Computed Young's modulus, formation energy and transverse speed of sound of crystals of space group R3

The table below lists the Young's modulus, formation energy and transverse speed of sound of 14 crystals of space group R3. All values were calculated with SevenNet-0 in SevenNet 0.13.0.

| crystal | Young's modulus (GPa) | formation energy (eV/atom) | transverse speed of sound (km/s) |
|---|---|---|---|
| Al2GeSnO6 | 170 | -2.073 | 3.457 |
| LuAl2GaO6 | 218 | -2.866 | 3.608 |
| LiZr2BiO6 | 112 | -2.600 | 2.691 |
| AlBi3O6 | 45 | -1.597 | 1.357 |
| Ba3Mg2HgB3O9F3 | 52 | -2.729 | 1.982 |
| Mg2ZrSiO6 | 201 | -2.845 | 4.332 |
| Li2Ta3NbAg2O12 | 117 | -2.307 | 2.465 |
| YAl4Ga2InO12 | 170 | -2.515 | 3.500 |
| Hf3Ge3N8 | 111 | -0.727 | 2.310 |
| Mg2TiSiO6 | 215 | -2.826 | 4.718 |
| NaLiMgC2O6 | 64 | -1.958 | 3.256 |
| Co4Se3S5 | 130 | -0.305 | 2.908 |
| Mg2HfSiO6 | 209 | -2.921 | 3.811 |
| AlInO3 | 191 | -2.189 | 3.641 |

Broadly, the transverse speed of sound follows the Young's modulus: a higher Young's modulus mostly goes with a higher transverse speed of sound. LuAl2GaO6 and Mg2ZrSiO6 show an exception. The Young's modulus is higher for LuAl2GaO6 (218 GPa, against 201 GPa for Mg2ZrSiO6), yet the transverse speed of sound of LuAl2GaO6 is lower: 3.608 km/s against 4.332 km/s. Comparing Li2Ta3NbAg2O12 with NaLiMgC2O6 gives one more exception: Li2Ta3NbAg2O12 has a higher Young's modulus, 117 GPa against 64 GPa, yet a lower transverse speed of sound, 2.465 km/s against 3.256 km/s. The highest transverse speed of sound in the table belongs to Mg2TiSiO6 (4.718 km/s). The lowest transverse speed of sound belongs to AlBi3O6 (1.357 km/s).